The maximum shift of a host atom and outward shift of the neighbours of point defects in crystals that contain zinc

This section treats 8 point defects in crystals that contain zinc. The table gives their maximum shift of a host atom and outward shift of the neighbours, each computed with PET-OMAD-S in UPET.

```
crystal,crystal structure,defect,max. shift of a host atom (Å),mean outward shift of neighbours (Å)
Zn3Cd3Se5S,P3m1,"Se vacancy (site 4 of 5), cell of 35 atoms",0.751,-0.573
ZnSiSb2,R3m,"Si-on-Sb antisite (next to 1 Si and 3 Zn), cell of 28 atoms",0.209,-0.203
Zn5Cd,P-6m2,"Zn vacancy (site 3 of 3), cell of 23 atoms",0.132,-0.066
ZnS,P6_3mc,"S vacancy (site 2 of 3), cell of 35 atoms",0.695,-0.166
ZnAu,NiAs type,"Au vacancy, cell of 31 atoms",0.194,-0.159
Zn2HgTe2Se,I-4m2,"Zn vacancy, cell of 29 atoms",0.317,-0.162
ZnCuS2,P-4m2,"Zn vacancy, cell of 31 atoms",0.115,-0.109
NaZnSb,P4/nmm,"Zn-on-Na antisite, −1.5% biaxial strain in the (001) plane, cell of 24 atoms",0.109,-0.049
```

Crystals with a larger maximum shift of a host atom mostly have a smaller outward shift of the neighbours. One exception concerns the Zn vacancy in Zn5Cd and the Zn vacancy in ZnCuS2: the Zn vacancy in Zn5Cd has the larger maximum shift of a host atom, 0.132 Å compared with 0.115 Å, but its outward shift of the neighbours, -0.066 Å, is larger than the -0.109 Å of the Zn vacancy in ZnCuS2. The maximum shift of a host atom spans a range from 0.109 Å for the Zn-on-Na antisite in NaZnSb to 0.751 Å for the Se vacancy in Zn3Cd3Se5S.